This table holds calculated net spin moment per atom and density of states near the Fermi level for 10 crystals that contain cobalt. The method was BLYP, run in SIESTA 5.4.2. Structural relaxation was done first, with PBEsol, not with the method used for the values here. One column is different: the mean atomic mass is taken from the formula, not from the calculations.

```
crystal	mean atomic mass (u)	net moment per atom (μB)	DOS within 0.2 eV of the Fermi level (states/eV per atom)
Fe5Co (Cmmm)	56	2.28	0.69
Co6NiPt (P-6m2)	76	1.35	0.69
FeCoNiPd (Pmmm)	70	1.38	0.71
MnCoNiPd (Pmm2)	70	1.55	0.80
Mn2CoNi (P4/mmm)	57	2.15	0.85
Co5Pd (R32)	67	1.43	0.88
NbVCo3Cu3 (P-4m2)	64	0.20	0.99
CoPd (C2/m)	83	1.08	1.14
Co4NiRh (P3m1)	66	1.28	1.23
Co2Mo (cubic Laves)	71	0.41	1.67
```

- Crystals with a higher density of states near the Fermi level tend to have a smaller net spin moment per atom. The rule is not strict.
- Mn2CoNi and Co6NiPt break the pattern. With 0.85 states/eV per atom against 0.69 states/eV per atom, Mn2CoNi has the higher density of states near the Fermi level. Its net spin moment per atom of 2.15 μB is larger than the 1.35 μB of Co6NiPt.
- The largest net spin moment per atom belongs to Fe5Co, with 2.28 μB. The smallest net spin moment per atom belongs to NbVCo3Cu3, with 0.20 μB.